# Point defects in crystals that contain germanium: change in volume per atom and distance to the site's neighbours

This table covers 16 point defects in crystals that contain germanium and gives change in volume per atom and distance to the site's neighbours for each. The values come from PET-OMAD-S calculations run in UPET 0.3.1.

```
crystal    crystal structure                                           defect  change in volume (%)  mean distance to neighbours (Å)
GeSnPb2                  R3m                                           25% Sb                   3.4                            2.965
Pd4Si3Ge                  Pm  16.7% Sb, −3% biaxial strain in the (010) plane                   4.0                            2.712
TaMoSi3Ge               P4mm                                         8.33% Zn                   0.6                            2.661
Pd4SiGe                  P-6                       Ga-doped, cell of 36 atoms                   0.0                            2.602
GeSn3                   P2/m                                         16.7% Ga                  -5.7                            2.593
Si4Ge                     Cm                       Mg-doped, cell of 30 atoms                   2.0                            2.554
SiGe                     R3m                       In-doped, cell of 30 atoms                   2.0                            2.544
BeGeAs2                  R3m                       Se-doped, cell of 28 atoms                   0.6                            2.500
Ni3Ge             Cu3Au type                                         12.5% Ga                   0.0                            2.499
Ge                  P6_3/mmc                       Al-doped, cell of 32 atoms                   0.3                            2.438
Si5Ge3C2                 R3m                        P-doped, cell of 30 atoms                   3.7                            2.385
Ge7SnC4                   Cm                                         8.33% Ga                   3.6                            2.339
ZnGeN2                  P3m1                                           25% Bi                   8.6                            2.268
Si7GeSn2                  Cm                                          7.14% B                  -4.4                            2.154
SiGeSnN4                  Cm                       Sb-doped, cell of 28 atoms                   0.0                            2.090
SiGe3O8                 P2/m                                          6.25% F                   1.9                            2.015
```

Across these rows, change in volume per atom and distance to the site's neighbours vary without a clear pattern.